Crystals of space group P6_3/m that contain oxygen: volume per atom and band gap

Using PBE in VASP, we obtain the volume per atom and band gap of 14 crystals of space group P6_3/m that contain oxygen. The table below lists the results.

| crystal | volume per atom (Å³) | band gap (eV) |
|---|---|---|
| Cs2TiGe3O9 | 16.31 | 2.976 |
| SiSb2O7 | 15.17 | 1.771 |
| Sc2P3H3O9 | 14.43 | 4.633 |
| SiAs2O7 | 13.44 | 2.923 |
| Ga2P3H3O9 | 12.31 | 5.139 |
| SiP2O7 | 12.03 | 5.768 |
| LaH3O3 | 10.39 | 3.656 |
| CeH3O3 | 10.05 | 0.000 |
| PrH3O3 | 9.88 | 0.314 |
| SmH3O3 | 9.48 | 0.000 |
| Li2CO3 | 9.30 | 4.982 |
| GdH3O3 | 9.22 | 3.287 |
| DyH3O3 | 8.97 | 0.443 |
| YH3O3 | 8.84 | 3.781 |

The band gap decreases steadily along SiP2O7 5.768 eV, SiAs2O7 2.923 eV, SiSb2O7 1.771 eV, where one element moves down its group of the periodic table. Across the table, the band gap gives no clear indication of the volume per atom. Of the crystals in the table, 3 contain phosphorus. Their mean band gap is 5.180 eV, that of the others 2.194 eV.

Band gaps calculated with PBE are usually smaller than measured ones.